Table of effective electron mass and minimum direct gap for crystals that contain barium

For 7 crystals that contain barium, the effective electron mass and minimum direct gap below were calculated with mBJ using VASP 6.6.1. Before these calculations, each structure was relaxed with PBEsol. Mean atomic masses follow from the formulas, not from the calculations.

| crystal | structure | electron mass (mₑ) | minimum direct gap (eV) | mean atomic mass (u) |
|---|---|---|---|---|
| BaIF | P4/nmm | 0.53 | 4.9 | 94.4 |
| Ba2SnS3 | P-3m1 | 0.54 | 2.4 | 81.6 |
| BaSrHf2O6 | Imm2 | 0.66 | 5.5 | 67.8 |
| Ba2ScNbO6 | Amm2 | 1.35 | 2.3 | 50.9 |
| BaMg2P2 | P-3m1 | 0.46 | 2.4 | 49.6 |
| Ba2MgSO6 | Fm-3m | 0.46 | 3.2 | 42.7 |
| Ba2Na2H3F3 | P-4m2 | 1.08 | 5.2 | 38.1 |

In this table, the mean atomic mass does not follow the minimum direct gap in any clear way. Of these crystals, BaSrHf2O6 has the largest minimum direct gap, at 5.5 eV, and Ba2ScNbO6 the smallest minimum direct gap, at 2.3 eV. Whether each of these crystals can be made is not settled by such calculations, and some are known only on paper.